The table lists the volume per atom and density of states near the Fermi level of 11 crystals of space group R-3m, calculated with PBE+rVV10L in VASP. Unlike the other columns, the mean atomic mass follows directly from the formula.

```
crystal     volume per atom (Å³)  mean atomic mass (u)  DOS within 0.2 eV of the Fermi level (states/eV per atom)
SnP3                       21.03                    53                                                       0.24
AlRu                       14.07                    64                                                       0.75
CaLi4CdSn2                 20.27                    52                                                       0.27
CaLi4CdGe2                 17.76                    41                                                       0.23
InP3                       20.27                    52                                                       0.13
Ta2Mo3                     16.56                   130                                                       0.48
AlCu                       13.69                    45                                                       0.33
Ta2Re3                     16.04                   184                                                       0.64
AlAg                       16.70                    67                                                       0.35
Ta2Nb3                     18.00                   128                                                       1.33
CaLi4CdSi2                 17.01                    30                                                       0.20
```

As the density of states near the Fermi level rises, the mean atomic mass mostly rises too, though not in every case. Despite a density of states near the Fermi level of 0.75 states/eV per atom, higher than the 0.48 states/eV per atom of Ta2Mo3, AlRu has a mean atomic mass of 64 u, which is lower than the 130 u of Ta2Mo3. The 3 crystals that contain tantalum have a mean density of states near the Fermi level of 0.82 states/eV per atom, the others 0.31 states/eV per atom.